### Crystals that contain gallium: Poisson's ratio, elastic constant C11, transverse speed of sound and mean nearest-neighbour distance

This table collects 10 crystals that contain gallium together with their Poisson's ratio, elastic constant C11, transverse speed of sound and mean nearest-neighbour distance. The values come from calculations with PET-MAD-S 1.6, run in UPET.

```json
[
  {"crystal": "Ga2In2SbAsP2", "structure": "P3m1", "Poisson's ratio": 0.284, "C11 (GPa)": 95.9, "transverse speed of sound (km/s)": 2.4, "mean nearest-neighbour distance (Å)": 2.4958},
  {"crystal": "GaInAs2", "structure": "P-4m2", "Poisson's ratio": 0.269, "C11 (GPa)": 105.9, "transverse speed of sound (km/s)": 2.4, "mean nearest-neighbour distance (Å)": 2.5196},
  {"crystal": "GaAuAsP", "structure": "R3m", "Poisson's ratio": 0.347, "C11 (GPa)": 106.3, "transverse speed of sound (km/s)": 1.9, "mean nearest-neighbour distance (Å)": 2.4057},
  {"crystal": "GaIn6P7", "structure": "R3m", "Poisson's ratio": 0.293, "C11 (GPa)": 114.2, "transverse speed of sound (km/s)": 2.6, "mean nearest-neighbour distance (Å)": 2.5109},
  {"crystal": "AlGaIn4P6", "structure": "P3m1", "Poisson's ratio": 0.283, "C11 (GPa)": 118.0, "transverse speed of sound (km/s)": 2.9, "mean nearest-neighbour distance (Å)": 2.4573},
  {"crystal": "Ga6SbAs5", "structure": "P31m", "Poisson's ratio": 0.235, "C11 (GPa)": 118.2, "transverse speed of sound (km/s)": 2.7, "mean nearest-neighbour distance (Å)": 2.4719},
  {"crystal": "La2Ga4Pd3Ir", "structure": "P4mm", "Poisson's ratio": 0.426, "C11 (GPa)": 137.2, "transverse speed of sound (km/s)": 1.3, "mean nearest-neighbour distance (Å)": 2.6648},
  {"crystal": "AlGa2As2N", "structure": "I-4m2", "Poisson's ratio": 0.261, "C11 (GPa)": 170.8, "transverse speed of sound (km/s)": 3.2, "mean nearest-neighbour distance (Å)": 2.2468},
  {"crystal": "Ga2CS", "structure": "P3m1", "Poisson's ratio": 0.239, "C11 (GPa)": 225.3, "transverse speed of sound (km/s)": 3.5, "mean nearest-neighbour distance (Å)": 2.0658},
  {"crystal": "Ga2InB2N5", "structure": "I-4m2", "Poisson's ratio": 0.271, "C11 (GPa)": 430.8, "transverse speed of sound (km/s)": 4.6, "mean nearest-neighbour distance (Å)": 1.7829}
]
```

- The Poisson's ratio runs from 0.235 for Ga6SbAs5 up to 0.426 for La2Ga4Pd3Ir.
- As a general tendency, the transverse speed of sound is lower where the Poisson's ratio is higher.
- The trend is not followed by Ga2InB2N5 and Ga6SbAs5. The Poisson's ratio of Ga2InB2N5 is higher (0.271, against 0.235 for Ga6SbAs5), while the transverse speed of sound of Ga2InB2N5, at 4.6 km/s, is higher than the 2.7 km/s of Ga6SbAs5.
- GaInAs2 and Ga2InB2N5 are close in Poisson's ratio, 0.269 against 0.271, yet they differ clearly in transverse speed of sound, 2.4 km/s against 4.6 km/s.